The following table reports calculated values of the formation energy and volume per atom for 8 crystals that contain nickel, obtained at the PBEsol level in GPAW. Mean atomic masses are included for reference and follow from the formulas rather than from any calculation.

```
crystal,formation energy (eV/atom),volume per atom (Å³),mean atomic mass (u)
NiAu4 (Im-3m),0.35,18.722,169.3
LaNi3Cu2 (P6/mmm),-0.24,14.232,73.7
NiW2 (I4/mmm),0.27,14.129,142.1
NiPdGe (Pmn2_1),-0.39,13.247,79.2
V3Ni (Pm-3n),-0.17,12.334,52.9
Ni2Cu3 (Immm),0.03,10.954,61.6
Fe2CoNi (Pmmm),0.01,10.882,57.3
Be2AlNi3 (P-3m1),-0.49,9.864,36.8
```

At one end of the range of volumes per atom stands NiAu4 with 18.722 Å³, at the other Be2AlNi3 with 9.864 Å³. On the whole, the volume per atom and the mean atomic mass rise together: where the volume per atom is larger, the mean atomic mass is usually higher too. One departure from the trend concerns LaNi3Cu2 and NiW2. Although the volume per atom of LaNi3Cu2 is larger, at 14.232 Å³ compared with 14.129 Å³, its mean atomic mass is lower, 73.7 u against 142.1 u.